We calculated the minimum direct gap, electron affinity, surface energy and ionisation energy of 9 films that contain tellurium with PBEsol, using SIESTA, and collected the results in the table below.

```
crystal,crystal structure,film,minimum direct gap (eV),electron affinity (eV),surface energy (J/m²),ionisation energy (eV)
Cs2TeCl6(111),Fm-3m,12.0 Å,2.6,3.691,0.09,6.18
Mg4TeS3(11-20),P3m1,4.2 Å,2.8,2.905,0.44,5.66
Zn3Te2Se(100),Imm2,4.2 Å,2.9,2.600,0.36,5.50
Ge5Te3S2(010),Cm,8.0 Å,0.8,4.020,0.36,4.75
Ge3Te2S(010),Cm,8.1 Å,0.8,3.995,0.36,4.74
GePb4Te4Se(11-20),R3m,8.8 Å,0.9,3.865,0.35,4.69
Ge3Sn2Te3S2(010),Cm,8.3 Å,0.8,3.910,0.34,4.64
Ge2SnTe3(010),Cm,6.4 Å,0.5,4.152,0.49,4.63
YTeF(11-20),R-3m,8.2 Å,1.4,3.412,0.52,4.45
```

As a rule, a larger minimum direct gap comes with a smaller electron affinity here, with some exceptions. Compare Cs2TeCl6(111) and YTeF(11-20). The minimum direct gap is 2.6 eV for Cs2TeCl6(111) and 1.4 eV for YTeF(11-20), so Cs2TeCl6(111) has the larger minimum direct gap. Still, its electron affinity of 3.691 eV is larger than the 3.412 eV of YTeF(11-20). Averaged over the 5 crystals that contain germanium, the minimum direct gap is 0.8 eV. For the others it is 2.4 eV.